### Results for crystals that contain antimony: calculated minimum direct gap, mean nearest-neighbour distance and density

The 7 crystals that contain antimony considered here were each calculated with PBE+D3(BJ), using VASP, and their minimum direct gap, mean nearest-neighbour distance and density are collected in the table.

| crystal | structure | minimum direct gap (eV) | mean nearest-neighbour distance (Å) | density (g/cm³) |
|---|---|---|---|---|
| Sb4Te3Se3 | Pmn2_1 | 0.444 | 2.7873 | 6.4 |
| Sb3As5O12 | P1 | 3.357 | 1.8436 | 4.7 |
| NaSbTeSe | Pmn2_1 | 0.274 | 2.7797 | 5.2 |
| ScSbSe3 | Pnma | 1.046 | 2.6867 | 5.8 |
| ScBiSb2Te3Se3 | Pm | 0.790 | 2.8113 | 6.5 |
| Al2SbPO8 | P222 | 2.925 | 1.7252 | 3.1 |
| CuSbCl2F2 | Pmn2_1 | 1.028 | 2.1711 | 4.5 |

On the whole, a larger minimum direct gap is accompanied by a smaller mean nearest-neighbour distance. An exception is ScBiSb2Te3Se3. Its minimum direct gap (0.790 eV) is larger than that of NaSbTeSe (0.274 eV), yet its mean nearest-neighbour distance, 2.8113 Å, is larger than the 2.7797 Å of NaSbTeSe.

Of the crystals in the table, 4 contain selenium. Their minimum direct gap averages 0.639 eV, against 2.437 eV for the others. The minimum direct gap ranges from 0.274 eV for NaSbTeSe to 3.357 eV for Sb3As5O12.